What follows is a table of 11 films with (110) faces with their work function and density of states near the Fermi level, each value calculated with LDA in GPAW. I should add that the structures used here had already been relaxed with r2SCAN.

```
crystal,crystal structure,film,work function (eV),DOS within 0.2 eV of the Fermi level (states/eV per atom)
Ta2NbIr(110),Heusler,4.5 Å,4.596,1.080
LiGa2Ir(110),Heusler,8.5 Å,4.527,0.400
ScH2(110),fluorite,10.0 Å,2.583,0.276
Li2CdGe(110),Heusler,6.7 Å,4.052,0.423
Mo(110),bcc,6.6 Å,4.963,1.030
LiPd2Sn(110),Heusler,6.6 Å,4.410,0.449
HfTiN2(110),P4/mmm,8.8 Å,2.713,0.469
AlRu(110),CsCl type,8.4 Å,4.984,0.871
VWSi4(110),C2/m,8.8 Å,5.132,0.585
LiAg(110),CsCl type,4.4 Å,3.545,0.315
AlRe2B2(110),Cmmm,5.9 Å,5.110,0.736
```

The work function ranges from 2.583 eV for ScH2(110) up to 5.132 eV for VWSi4(110). The density of states near the Fermi level and the work function broadly go together here, so that a higher density of states near the Fermi level usually comes with a larger work function. Ta2NbIr(110) and VWSi4(110) go against the trend. With a density of states near the Fermi level of 1.080 states/eV per atom, Ta2NbIr(110) lies above VWSi4(110) at 0.585 states/eV per atom, while its work function is smaller, at 4.596 eV against 5.132 eV.